I computed the minimum direct gaps for 6 crystals of space group P3m1 that contain nitrogen with PBEsol, using Elk 10.4.9, and collect the results in the following table. Before these calculations, I relaxed the crystal structures with PBE. The column of mean atomic mass needs no calculation, since the formula determines it.

```
crystal,mean atomic mass (u),minimum direct gap (eV)
B2PN,16.7,0.885
Ga3AlN4,36.5,2.094
ScAlN2,25.0,3.116
InAlN2,42.5,0.845
GaAlN2,31.2,2.643
Ga2InN3,49.4,0.305
```

Crystals with a higher mean atomic mass mostly have a smaller minimum direct gap. I note an exception in GaAlN2 and B2PN: GaAlN2 has the higher mean atomic mass (31.2 u, against 16.7 u for B2PN), while its minimum direct gap of 2.643 eV is larger than the 0.885 eV of B2PN. The minimum direct gap is largest for ScAlN2, with 3.116 eV, and smallest for Ga2InN3, with 0.305 eV.